**Results for crystals that contain vanadium: transverse speed of sound, volume per atom and shear modulus**

The following table holds the transverse speed of sound, volume per atom and shear modulus of 9 crystals that contain vanadium. Each value was obtained from a PBEsol calculation in Quantum ESPRESSO 7.5.

| crystal | structure | transverse speed of sound (km/s) | volume per atom (Å³) | shear modulus (GPa) |
|---|---|---|---|---|
| ScVO4 | Cmcm | 3.71 | 12.899 | 47 |
| VOsSb | half-Heusler | 2.20 | 18.145 | 53 |
| VFe | CsCl type | 2.82 | 11.441 | 62 |
| NbVFe2Sb2 | P-4m2 | 2.87 | 16.370 | 70 |
| V3Rh | Pm-3n | 3.76 | 13.123 | 114 |
| HfVB2 | P4/mmm | 3.63 | 11.686 | 117 |
| VSiGe | I4mm | 4.50 | 13.366 | 127 |
| VMn | CsCl type | 4.09 | 11.414 | 129 |
| Ta2VB6 | R-3m | 4.68 | 8.651 | 223 |

The transverse speed of sound and the shear modulus mostly rise together in this table. One exception is ScVO4. Its transverse speed of sound of 3.71 km/s exceeds the 2.82 km/s of VFe, but its shear modulus (47 GPa) is lower than that of VFe (62 GPa).